# Point defects in crystals that contain oxygen: gap between filled and empty levels and maximum atomic spin moment

For 10 point defects in crystals that contain oxygen I computed the gap between filled and empty levels and maximum atomic spin moment using r2SCAN+D3(BJ)-ATM as implemented in the unnamed plane-wave code. The values are collected below. The geometries come from an earlier relaxation with r2SCAN.

| crystal | crystal structure | defect | gap between filled and empty levels (eV) | max. spin moment of an atom (μB) |
|---|---|---|---|---|
| TaNbO5 | Pm | N-doped, cell of 28 atoms | 1.3 | 0.6 |
| ZnWO4 | P2/c | 12.5% N | 1.0 | 0.6 |
| Ac2BrClO2 | P4mm | Se-doped, cell of 24 atoms | 0.6 | 0.6 |
| Sc2AlGaO6 | Cm | Cl-doped, cell of 40 atoms | 0.4 | 0.2 |
| YScTa2O8 | P2 | 12.5% F | 0.4 | 0.1 |
| ScGaO3 | Cm | Hg-doped, cell of 30 atoms | 0.3 | 0.2 |
| SrRuP2O8 | C2/m | Ge-doped, cell of 36 atoms | 0.0 | 1.4 |
| Sc3GaO6 | R-3 | Sc vacancy (site 1 of 2), cell of 39 atoms | 0.0 | 0.3 |
| Ca2Nb2O7 | Fd-3m | Sn-doped, cell of 44 atoms | 0.0 | 0.2 |
| TiO2 | P4_2/mnm | Ge-doped, cell of 48 atoms | 0.0 | 0.4 |

The gap between filled and empty levels and the maximum atomic spin moment appear unrelated here.